Computed values of volume per atom and density for crystals that contain carbon

The 17 crystals that contain carbon in the table below are compared by their volume per atom and density, which were computed with the chgnet package at the CHGNet 0.3.0+D3(BJ) level. Unlike the other columns, the mean atomic mass was not calculated but taken from the formula of each crystal.

| crystal | structure | volume per atom (Å³) | density (g/cm³) | mean atomic mass (u) |
|---|---|---|---|---|
| LiC | Immm | 11.73 | 1.3 | 9.48 |
| H4CN2O | P-42_1m | 8.85 | 1.4 | 7.51 |
| CO2 | Pbcn | 15.89 | 1.5 | 14.67 |
| CO2 | P4_2/mnm | 15.70 | 1.6 | 14.67 |
| H4CN2O | Pnma | 7.94 | 1.6 | 7.51 |
| ZnH6C2 | P2_1/c | 8.88 | 2.0 | 10.61 |
| CF4 | C2/c | 13.08 | 2.2 | 17.60 |
| HC5SIO | P2_1/c | 15.34 | 2.8 | 26.22 |
| CO2 | C2/c | 7.87 | 3.1 | 14.67 |
| SiC | P6_3mc | 10.26 | 3.2 | 20.05 |
| SiC | P3m1 | 10.26 | 3.2 | 20.05 |
| RuC3Br2O3 | C2/m | 19.27 | 3.3 | 38.32 |
| GeC3O8 | C2 | 8.92 | 3.7 | 19.72 |
| Si7SnC8 | Cm | 10.85 | 3.9 | 25.71 |
| Na2PtC2 | P-3m1 | 18.00 | 4.9 | 53.02 |
| SnC | P6_3mc | 16.13 | 6.7 | 65.36 |
| SiPbC2 | R3m | 13.82 | 7.8 | 64.83 |

There is a tendency in the table for a higher density to go together with a higher mean atomic mass, even if not every crystal fits it. GeC3O8 does not follow this trend, however: its density is higher than that of HC5SIO (3.7 g/cm³ against 2.8 g/cm³), yet its mean atomic mass, 19.72 u, is lower than the 26.22 u of HC5SIO. Density is the mean atomic mass divided by the volume per atom, so heavier atoms can be offset by a larger volume. This is what happens for HC5SIO: its volume per atom is 15.34 Å³, compared with 8.92 Å³ for GeC3O8, which makes it the less dense of the two even though its atoms are heavier. The crystals ZnH6C2 and CO2 (Pbcn) break the pattern as well, since ZnH6C2 combines the higher density of the two (2.0 g/cm³ vs. 1.5 g/cm³) with a lower mean atomic mass (10.61 u vs. 14.67 u). It may seem surprising that CO2 (Pbcn) is less dense than ZnH6C2 even though its atoms are heavier. The explanation is that each atom of CO2 (Pbcn) occupies 15.89 Å³, against 8.88 Å³ for ZnH6C2, and since density is mean atomic mass over volume per atom, the extra space more than makes up for the heavier atoms. If the table is split into the 4 crystals that contain silicon and the others, the mean density is 4.5 g/cm³ for the first group and 2.8 g/cm³ for the second.